The table below lists the mean nearest-neighbour distance and lattice parameter b of 9 crystals of space group P2/m that contain selenium, all calculated with LDA in the unnamed code.

| crystal | mean nearest-neighbour distance (Å) | b (Å) |
|---|---|---|
| FeRuSe4 | 2.344 | 3.615 |
| TiPtSe2S2 | 2.432 | 3.515 |
| ZrSnSe2S2 | 2.595 | 3.668 |
| PtSnSe2S2 | 2.453 | 3.709 |
| GeSeS | 2.450 | 3.457 |
| ZrPtSe4 | 2.555 | 3.719 |
| NbPtSe2S2 | 2.447 | 3.510 |
| In8SeS5 | 2.590 | 3.908 |
| ZrPtSe2S2 | 2.469 | 3.649 |

Of all the crystals in the table, In8SeS5 has the largest lattice parameter b, at 3.908 Å, and GeSeS the smallest lattice parameter b, at 3.457 Å. A larger mean nearest-neighbour distance and a larger lattice parameter b tend to go together in these crystals, even if not every crystal fits the pattern. Look at GeSeS and FeRuSe4 to see that the rule is not strict: GeSeS has a larger mean nearest-neighbour distance (2.450 Å against 2.344 Å), but a smaller lattice parameter b (3.457 Å against 3.615 Å).